# Computed mean nearest-neighbour distance, formation energy and density of crystals of space group P2_1/c

Here we have 13 crystals of space group P2_1/c, and the table gives their mean nearest-neighbour distance, formation energy and density as we calculate them with MACE-MPA-0 in MACE. Unlike the other columns, the mean atomic mass follows from the formula rather than from the calculations.

```
crystal    mean nearest-neighbour distance (Å)  formation energy (eV/atom)  density (g/cm³)  mean atomic mass (u)
MgSiO3                                  1.7100                      -2.971            3.077                    20
ScAl2InO6                               1.8533                      -2.750            4.585                    31
YScTi2O6                                1.9983                      -3.182            4.493                    33
TiNbO4                                  2.0131                      -2.877            4.904                    34
NbGaO4                                  2.0148                      -2.244            6.079                    38
HfSiO4                                  1.8339                      -3.128            7.449                    45
La2ScGaO6                               2.1086                      -3.265            6.315                    49
Ti2SiGe                                 2.4912                      -0.669            5.306                    49
TaNO                                    2.0394                      -2.049           10.747                    70
Ba2TaBiO6                               2.2123                      -2.590            7.784                    76
SnPSe3                                  2.3565                      -0.265            4.620                    77
RuSbS                                   2.4394                      -0.438            7.507                    85
Ag2Te                                   2.8871                      -0.082            8.072                   114
```

Ag2Te has the largest mean nearest-neighbour distance in the table, 2.8871 Å, and MgSiO3 has the smallest, 1.7100 Å. Mean atomic mass and mean nearest-neighbour distance tend to move together here: a higher mean atomic mass usually comes with a larger mean nearest-neighbour distance. Ba2TaBiO6 breaks this: its mean atomic mass is 76 u against 49 u for Ti2SiGe, so it has the higher mean atomic mass, yet its mean nearest-neighbour distance of 2.2123 Å is smaller than the 2.4912 Å of Ti2SiGe. Now look at HfSiO4 and YScTi2O6, which give another exception. The mean atomic mass of HfSiO4 is higher (45 u versus 33 u), but its mean nearest-neighbour distance comes out smaller than that of YScTi2O6 (1.8339 Å versus 1.9983 Å).